# The mean nearest-neighbour distance, maximum atomic spin moment and density of crystals of space group I4/mmm

The table below lists the mean nearest-neighbour distance, maximum atomic spin moment and density of 7 crystals of space group I4/mmm. All values were calculated with PBE+D3(BJ) in VASP. The calculations leave open whether each of these crystals can be made. Some exist only as proposals on paper.

```
crystal,mean nearest-neighbour distance (Å),max. spin moment of an atom (μB),density (g/cm³)
Ce2TeO2,2.56,0.9,7.20
Sr3Fe2I2O5,2.34,3.3,5.41
Sr2CoBr2O2,2.45,2.1,5.26
Sr3Fe2Br2O5,2.31,3.3,5.18
Sr2FeBr2O2,2.46,3.2,5.16
Sr3Fe2Cl2O5,2.28,3.3,4.79
TiN,2.05,0.1,4.63
```

Among these crystals, Ce2TeO2 reaches the highest density. The crystal with the lowest density is TiN. Crystals with a larger mean nearest-neighbour distance tend to have a higher density as well. Compare Sr2FeBr2O2 with Sr3Fe2I2O5. The mean nearest-neighbour distance is 2.46 Å for Sr2FeBr2O2 and 2.34 Å for Sr3Fe2I2O5. The density, however, is 5.16 g/cm³ for Sr2FeBr2O2 and 5.41 g/cm³ for Sr3Fe2I2O5, so it is lower for Sr2FeBr2O2.